The following table contains the density of states near the Fermi level and work function of 15 films that contain titanium. All values are calculated, using r2SCAN in GPAW. Structural relaxation was carried out separately, with PBE, before the present calculations.

\begin{tabular}{lrrrr}
\hline
crystal & crystal structure & film & DOS within 0.2 eV of the Fermi level (states/eV per atom) & work function (eV) \\
\hline
TiN(001) & rock salt & 12.7 Å & 0.36 & 2.831 \\
Ti2Nb3C5(001) & – & 11 Å, Ti at the surface & 0.39 & 3.957 \\
TiGe2(010) & Fddd & 10.8 Å & 0.47 & 4.649 \\
ZrTiSi2(010) & P2\_1/m & 7.4 Å & 0.53 & 3.753 \\
TiNbAl6(010) & C2/m & 7.7 Å & 0.58 & 4.407 \\
HfTiSi2(010) & Pmc2\_1 & 15.4 Å & 0.58 & 3.971 \\
TiH2(101) & I4/mmm & 5.1 Å & 0.60 & 4.094 \\
TiVSi4(110) & F222 & 8.1 Å & 0.61 & 4.140 \\
TiNbGe2(010) & Cmmm & 9.5 Å & 0.62 & 3.772 \\
ZrTiGe2(010) & Amm2 & 7.7 Å & 0.70 & 3.743 \\
TiGa2Co3(110) & – & 12 Å, Ti at the surface & 0.77 & 4.778 \\
TiAl(11-20) & WC type & 8.6 Å & 0.78 & 3.393 \\
TiCoSi(100) & Pnma & 6.1 Å & 0.85 & 4.700 \\
Ti2AuPt(100) & – & 9 Å, Au at the surface & 1.10 & 4.604 \\
Ti2Fe(001) & – & 12 Å, Fe at the surface & 1.43 & 3.922 \\
\hline
\end{tabular}

- Ti2Fe(001) shows the highest density of states near the Fermi level, 1.43 states/eV per atom, whereas TiN(001) shows the lowest, 0.36 states/eV per atom.
- The table does not suggest any clear connection between the density of states near the Fermi level and the work function.
- With values of 0.77 states/eV per atom and 0.78 states/eV per atom, TiGa2Co3(110) and TiAl(11-20) hardly differ in density of states near the Fermi level. Their work function, however, is 4.778 eV and 3.393 eV respectively.